**Calculated density of states near the Fermi level and change in volume per atom for point defects in crystals that contain carbon**

What follows is a table of 6 point defects in crystals that contain carbon, each given with its density of states near the Fermi level and change in volume per atom. None of these figures was measured: they come from calculations with WC, carried out in SIESTA.

| crystal | crystal structure | defect | DOS within 0.4 eV of the Fermi level (states/eV per atom) | change in volume (%) |
|---|---|---|---|---|
| Si2GeC | Pmm2 | 6.25% P | 0.159 | −0.3 |
| Ge8Pb3C | Pm | 12.5% P | 0.347 | −4.6 |
| WSiC2 | P3m1 | 12.5% In | 0.361 | 1.8 |
| MoC | WC type | 25% Mn | 0.309 | −5.4 |
| Ta3Nb2C5 | I4/mmm | 10% B | 0.324 | 0.7 |
| MoSi2C3 | P3m1 | 12.5% Sb | 0.375 | 3.4 |

Of all the entries, MoSi2C3 with 12.5% Sb shows the largest change in volume per atom and MoC with 25% Mn the smallest: 3.4 % against −5.4 %. Read row by row, the table suggests that the density of states near the Fermi level mostly follows the change in volume per atom upward. The trend fails for Si2GeC with 6.25% P against Ge8Pb3C with 12.5% P: Si2GeC with 6.25% P leads in change in volume per atom (−0.3 % against −4.6 %), but its density of states near the Fermi level is lower (0.159 states/eV per atom against 0.347 states/eV per atom). The 3 crystals that contain silicon have a mean change in volume per atom of 1.6 %, the others one of −3.1 %.